### Young's modulus and effective electron mass of crystals that contain tin

We calculated the Young's modulus and effective electron mass of 12 crystals that contain tin with PBE, using the unnamed code, and list them in the table.

```
crystal,structure,Young's modulus (GPa),electron mass (mₑ)
Sn4Se7S,R3m,48.75,0.349
SnSiO4,P-3m1,66.91,0.433
ZnSnP2,I-42d,97.40,0.059
SiGe3Sn2N8,Pm,147.86,0.213
MgZnSnO4,Imma,149.38,0.212
Si2SnC,Pmn2_1,170.62,0.318
Hf2Sn3O10,Cmmm,234.23,0.320
SiSn3C4,Amm2,236.58,0.305
Ti2Sn3O10,Cmmm,240.35,0.757
GeSnO4,Cmmm,252.92,0.168
SiGe2SnO8,Pm,305.84,0.237
SnSiO4,Cmmm,309.97,0.256
```

Among these crystals, ZnSnP2 has the smallest effective electron mass, 0.059 mₑ, and Ti2Sn3O10 the largest, 0.757 mₑ. In this table, the Young's modulus and the effective electron mass show no clear relation to each other. SiSn3C4 and Ti2Sn3O10 have nearly the same Young's modulus, 236.58 GPa and 240.35 GPa, but clearly different effective electron masses, 0.305 mₑ and 0.757 mₑ.